# Calculated values of volume per atom and Fermi velocity, crystals of space group P-6m2

Values of volume per atom and Fermi velocity were calculated for 16 crystals of space group P-6m2 using PBE in GPAW 26.7.0 and are tabulated here. Mean atomic masses are taken from the chemical formulas, not from the calculations.

| crystal | volume per atom (Å³) | mean atomic mass (u) | mean Fermi velocity (×10⁵ m/s) |
|---|---|---|---|
| Ir3Mo | 14.706 | 168 | 4.52 |
| AlPb3 | 28.660 | 162 | 9.45 |
| MgPb3 | 29.511 | 161 | 10.67 |
| CuIr3 | 14.058 | 160 | 3.86 |
| AlTl3 | 28.076 | 160 | 8.68 |
| BaPbP | 32.838 | 125 | 5.94 |
| Cu2BiBr | 21.308 | 104 | 5.67 |
| CuRh3 | 13.817 | 93 | 2.97 |
| LiHfGa | 17.296 | 85 | 3.63 |
| Zn2TeSe | 21.719 | 84 | 5.04 |
| SrInP | 27.522 | 78 | 5.38 |
| Nb2AsP | 16.823 | 73 | 3.01 |
| Al2NiAg | 14.767 | 55 | 7.15 |
| TiMoSi2 | 14.984 | 50 | 3.94 |
| TiNbSi2 | 15.615 | 49 | 5.66 |
| MnBC | 8.239 | 26 | 4.72 |

- The volume per atom mostly increases along with the Fermi velocity, with some exceptions.
- The tendency does not hold for Al2NiAg and Zn2TeSe. Although Al2NiAg has a higher Fermi velocity (7.15 ×10⁵ m/s against 5.04 ×10⁵ m/s), its volume per atom is smaller (14.767 Å³ against 21.719 Å³).
- The 3 crystals that contain lead have a mean volume per atom of 30.336 Å³, against 17.610 Å³ for the others.
- The volume per atom ranges from 8.239 Å³ for MnBC to 32.838 Å³ for BaPbP.